For 9 point defects in crystals that contain nitrogen, the gap between filled and empty levels and maximum atomic spin moment given below were calculated with r2SCAN+D4 in the unnamed code.

| crystal | crystal structure | defect | gap between filled and empty levels (eV) | max. spin moment of an atom (μB) |
|---|---|---|---|---|
| BN | wurtzite | Cl-doped, cell of 72 atoms | 0.00 | 0.16 |
| ZnSiN2 | Pna2_1 | Cu-doped, cell of 32 atoms | 0.33 | 0.56 |
| CuPN2 | I-42d | Ga-doped, cell of 32 atoms | 0.00 | 0.20 |
| AlN | wurtzite | Cd-doped, cell of 72 atoms | 0.00 | 0.17 |
| AgCNO | Cmcm | C vacancy, cell of 31 atoms | 0.91 | 0.49 |
| SiN2 | Pa-3 | Cl-doped, cell of 48 atoms | 0.27 | 0.27 |
| AlGa3In2N6 | P3m1 | In vacancy (site 1 of 2), cell of 35 atoms | 0.24 | 0.57 |
| GaInN2 | R3m | In vacancy, cell of 27 atoms | 0.66 | 0.64 |
| GaN | zinc blende | Cl-doped, cell of 32 atoms | 0.00 | 0.00 |

Ordered by gap between filled and empty levels, the crystals fall roughly into the same order of maximum atomic spin moment. The C vacancy in AgCNO is an exception: its gap between filled and empty levels is larger than that of the In vacancy in AlGa3In2N6 (0.91 eV against 0.24 eV), yet its maximum atomic spin moment is smaller (0.49 μB against 0.57 μB).